**Computed density of states near the Fermi level, net spin moment per atom and degree of spin polarisation near the Fermi level of crystals that contain cobalt**

Here are density of states near the Fermi level, net spin moment per atom and degree of spin polarisation near the Fermi level for 6 crystals that contain cobalt. The calculations used mBEEF and were carried out in VASP. The mean atomic mass is derived from the formula, not from the calculations.

| crystal | structure | DOS within 0.2 eV of the Fermi level (states/eV per atom) | net moment per atom (μB) | mean atomic mass (u) | degree of spin polarisation (%) |
|---|---|---|---|---|---|
| TiCo2Ge | Heusler | 0.2 | 0.50 | 59.59 | 100.00 |
| CrCo2Ge | Heusler | 0.4 | 1.00 | 60.62 | 96.03 |
| MnCo2Ge | Heusler | 0.3 | 1.25 | 61.36 | 86.69 |
| CoNi | CsCl type | 1.0 | 1.31 | 58.81 | 68.50 |
| CrCoGe | P6_3/mmc | 0.5 | 1.13 | 61.19 | 35.17 |
| FeCo | CsCl type | 0.4 | 2.40 | 57.39 | 34.15 |

The net spin moment per atom ranges from 0.50 μB for TiCo2Ge to 2.40 μB for FeCo. Where the net spin moment per atom is larger, the degree of spin polarisation near the Fermi level is usually lower. MnCo2Ge and CrCoGe run against this tendency. The net spin moment per atom of MnCo2Ge is larger, at 1.25 μB against 1.13 μB. Yet its degree of spin polarisation near the Fermi level is higher, at 86.69 % against 35.17 %.